### Crystals that contain tungsten: densities of states near the Fermi level

For 9 crystals that contain tungsten, the table lists densities of states near the Fermi level as calculated at the revPBE level in SIESTA. Before these calculations, I relaxed all structures with PBE. The mean atomic mass column comes from the formula alone, not from the calculations.

```
crystal,mean atomic mass (u),DOS within 0.2 eV of the Fermi level (states/eV per atom)
Pt3W4 (I4mm),188.7,0.62
Ag3W4 (Fmm2),151.3,0.60
Cu3W4 (Fmm2),132.3,0.65
Ni3W4 (Fmm2),130.2,0.84
WMo7 (P2/m),106.9,0.63
WN (WC type),98.9,0.53
Co3W (Cu3Au type),90.2,0.97
WO2 (rutile),71.9,0.27
TiWO4 (Cmmm),49.3,0.63
```

Sorting by density of states near the Fermi level does not bring the mean atomic mass into any clear order. With density of states near the Fermi level values of 0.62 states/eV per atom and 0.63 states/eV per atom, Pt3W4 and TiWO4 are almost equal in this respect, yet their mean atomic mass differs clearly: 188.7 u against 49.3 u.